Below, the table shows the density and volume per atom of 14 crystals of space group I4/mmm, as we calculate them with PBE in VASP. The mean atomic mass does not come from the calculations. It follows directly from the chemical formula.

```
crystal   mean atomic mass (u)  density (g/cm³)  volume per atom (Å³)
Be4Os                    45.26              8.1                  9.29
Bi2Te                   181.85              7.5                 40.19
Sc3Re                    80.27              6.8                 19.61
Sn2As2Te                102.97              6.4                 26.61
Zr3S2                    67.56              5.8                 19.46
La2Y2O                   94.33              5.2                 30.22
GaAl3N4                  25.84              4.9                  8.77
Mg3Zn2O5                 28.37              4.8                  9.83
Si2Sn                    58.29              4.6                 21.13
Li2TiO2                  18.75              3.8                  8.10
Al3B2N5                  17.26              3.8                  7.48
Zn2BeO3                  31.29              3.6                 14.34
Al2Si                    27.35              2.8                 16.04
Sc3B2N                   28.42              2.8                 16.70
```

As a rule, the table shows a higher mean atomic mass for crystals whose volume per atom is larger. Compared with Be4Os, Al2Si goes against the trend. It has a larger volume per atom, 16.04 Å³ instead of 9.29 Å³, and still its mean atomic mass of 27.35 u is lower than the 45.26 u of Be4Os. The 3 crystals that contain aluminium have a mean volume per atom of 10.76 Å³, while the others average 19.59 Å³.